We calculate the work function and density of states near the Fermi level of 14 films with (110) faces with PBE, using GPAW 26.7.0, and collect the results in the table below.

```
crystal         crystal structure                     film  work function (eV)  DOS within 0.2 eV of the Fermi level (states/eV per atom)
LiGe(110)                  I4_1/a                    3.5 Å               3.495                                                      0.311
LiMgHgPd(110)               F-43m                    4.6 Å               3.706                                                      0.321
MgPd(110)               CsCl type                    4.5 Å               3.889                                                      0.356
TaC(110)                        –  10 Å, Ta at the surface               3.962                                                      0.380
ZrTiN2(110)                P4/mmm                    6.7 Å               2.449                                                      0.440
Ti2Al5Ni7(110)                  –  14 Å, Ti at the surface               4.109                                                      0.547
TiNiCu(110)                  I4mm                    8.9 Å               4.488                                                      0.631
AlGaCo2(110)               P4/mmm                   10.1 Å               4.850                                                      0.647
Fe2CoNi(110)               P4/mmm                    4.1 Å               4.755                                                      0.721
ScVSi4(110)                  F222                    8.4 Å               3.760                                                      0.731
MnCoSb(110)          half-Heusler                   10.3 Å               4.512                                                      0.775
WMo(110)                CsCl type                    9.0 Å               4.696                                                      0.884
ZnFeCo2(110)               P4/mmm                    4.0 Å               4.465                                                      0.909
NiRu(110)                  P4/mmm                    9.2 Å               4.848                                                      1.613
```

As the density of states near the Fermi level rises, the work function tends to rise too. The tendency breaks for ZnFeCo2(110) and AlGaCo2(110). With 0.909 states/eV per atom against 0.647 states/eV per atom, the density of states near the Fermi level of ZnFeCo2(110) is higher, yet its work function (4.465 eV) is smaller than that of AlGaCo2(110) (4.850 eV). With densities of states near the Fermi level of 0.721 states/eV per atom and 0.731 states/eV per atom, Fe2CoNi(110) and ScVSi4(110) are close in density of states near the Fermi level, yet their work functions (4.755 eV against 3.760 eV) are clearly apart.